# Density, formation energy and volume per atom for crystals that contain niobium

This page collects calculated density, formation energy and volume per atom for 16 crystals that contain niobium. The calculations used PBE+D3(BJ) as implemented in GPAW. Mean atomic masses come directly from the formulas, not from the calculations.

| crystal | density (g/cm³) | mean atomic mass (u) | formation energy (eV/atom) | volume per atom (Å³) |
|---|---|---|---|---|
| NbSeSBr2 (P-1) | 4.892 | 73 | −0.97 | 24.69 |
| Nb2Sn2Se5S3 (P3m1) | 5.857 | 76 | −0.53 | 21.60 |
| Ti2NbSnS8 (P-1) | 3.976 | 47 | −1.07 | 19.62 |
| NbTeSe (P6_3mc) | 7.105 | 100 | −0.64 | 23.33 |
| NbSbS4 (P-6m2) | 4.722 | 57 | −0.56 | 20.10 |
| NbSnS4 (C2/m) | 4.487 | 57 | −0.78 | 20.96 |
| ScNbP2Br2 (Pm) | 4.386 | 60 | −0.93 | 22.69 |
| NbSnSe2S2 (Pmm2) | 5.471 | 72 | −0.55 | 21.94 |
| Nb2W2SeS7 (Pm) | 6.489 | 71 | −1.02 | 18.27 |
| NbTeSe (R3m) | 7.173 | 100 | −0.65 | 23.11 |
| ScNbTe2Se2 (Pmn2_1) | 6.053 | 92 | −0.86 | 25.20 |
| Nb2Mo2Te3Se5 (Pm) | 7.278 | 96 | −0.60 | 21.97 |
| NbBiSe2S2 (Pm) | 5.999 | 87 | −0.62 | 24.17 |
| NbBiTe4 (Pmn2_1) | 7.487 | 135 | −0.18 | 30.02 |
| Ta3Nb3Br16 (Cm) | 6.294 | 95 | −1.12 | 25.18 |
| ZrHf2NbTe8 (P-3m1) | 7.925 | 130 | −0.72 | 27.27 |

There is a general tendency for the mean atomic mass to be higher in crystals where the density is higher. An exception appears with Nb2W2SeS7, whose density of 6.489 g/cm³ exceeds that of Nb2Sn2Se5S3 (5.857 g/cm³). Its mean atomic mass, 71 u, is nevertheless lower than that of Nb2Sn2Se5S3, 76 u. Density equals mean atomic mass divided by volume per atom. The atoms of Nb2Sn2Se5S3 are heavier than those of Nb2W2SeS7, but they also occupy more space, 21.60 Å³ against 18.27 Å³, which makes Nb2Sn2Se5S3 the less dense of the two.